### Crystals that contain zirconium: mean nearest-neighbour distance, density and formation energy

I ran 10 crystals that contain zirconium through CP2K at the PBE level. The table gives their mean nearest-neighbour distance, density and formation energy.

```
crystal             mean nearest-neighbour distance (Å)  density (g/cm³)  formation energy (eV/atom)
ZrSnTeS3 (P2)                                      2.49             3.53                      −0.668
ZrTiSi4 (C2/m)                                     2.53             4.44                      −0.585
Zr3Mo3C2N4 (P3m1)                                  2.25             7.64                      −0.655
SrZrO3 (Imma)                                      2.20             5.24                      −3.297
BaSrZrTiO6 (Pmm2)                                  2.13             5.43                      −3.199
ZrNiSi2Ge2 (F222)                                  2.70             6.07                      −0.087
Zr4HfN5 (C2/m)                                     2.27             8.40                      −1.827
Sr2ZrHfO6 (I4/m)                                   2.20             6.36                      −3.369
Zr2HfN3 (Immm)                                     2.27             9.28                      −1.803
ZrHfTi2Si4Ge4 (C2)                                 2.65             6.49                      −0.464
```

ZrNiSi2Ge2 has the highest formation energy, at −0.087 eV/atom. Sr2ZrHfO6 has the lowest, at −3.369 eV/atom. Crystals with a larger mean nearest-neighbour distance mostly have a higher formation energy as well. It's a tendency, not a rule. Zr4HfN5 and Zr3Mo3C2N4 go against this. Zr4HfN5 has the larger mean nearest-neighbour distance of the two (2.27 Å against 2.25 Å), but its formation energy is lower: −1.827 eV/atom against −0.655 eV/atom. The 3 crystals that contain oxygen have a mean formation energy of −3.288 eV/atom. The others average −0.870 eV/atom.

Keep in mind that PBE usually overestimates volumes slightly. The densities are then slightly low.